## Calculated band gap, volume per atom and effective hole mass of crystals that contain yttrium

Each row of the table is one of 12 crystals that contain yttrium. The columns give the band gap, volume per atom and effective hole mass from PBEsol calculations. Quantum ESPRESSO was used for all of them.

| crystal | structure | band gap (eV) | volume per atom (Å³) | hole mass (mₑ) |
|---|---|---|---|---|
| YSc3Al2O9 | P3m1 | 2.9 | 10.590 | 2.11 |
| Y6Sc4GaInN12 | C2/m | 0.4 | 12.902 | 0.40 |
| Y2TiGeO6 | R32 | 0.8 | 13.941 | 2.41 |
| YSc2GaN4 | I4/mmm | 0.4 | 11.672 | 0.41 |
| YInN2 | Cmmm | 0.8 | 13.441 | 0.49 |
| YAgS2 | P3m1 | 2.0 | 22.297 | 0.56 |
| YSc2GaN4 | P2/m | 0.4 | 11.650 | 0.32 |
| YInS2 | R3m | 0.6 | 24.599 | 0.29 |
| YNbO4 | I-4m2 | 1.9 | 14.513 | 2.78 |
| YSc6InN8 | C2/m | 0.3 | 11.744 | 0.39 |
| YScAl2N4 | C2 | 0.9 | 10.713 | 0.41 |
| YAlGa2P4 | Pm | 0.8 | 22.616 | 0.96 |

A larger band gap usually means a larger effective hole mass in this table. The link is a tendency, not an exact one. An exception appears with YAgS2 and Y2TiGeO6. Of the two, YAgS2 has the larger band gap: 2.0 eV versus 0.8 eV. Its effective hole mass, however, is smaller: 0.56 mₑ versus 2.41 mₑ. Split the table into two groups. The 3 crystals that contain oxygen average 1.9 eV in band gap. The rest average 0.7 eV. YSc3Al2O9 has the largest band gap here, 2.9 eV. YSc6InN8 has the smallest, 0.3 eV.

Not every crystal in this list is known to be makeable. Calculations of this kind do not settle that. A few exist only on paper.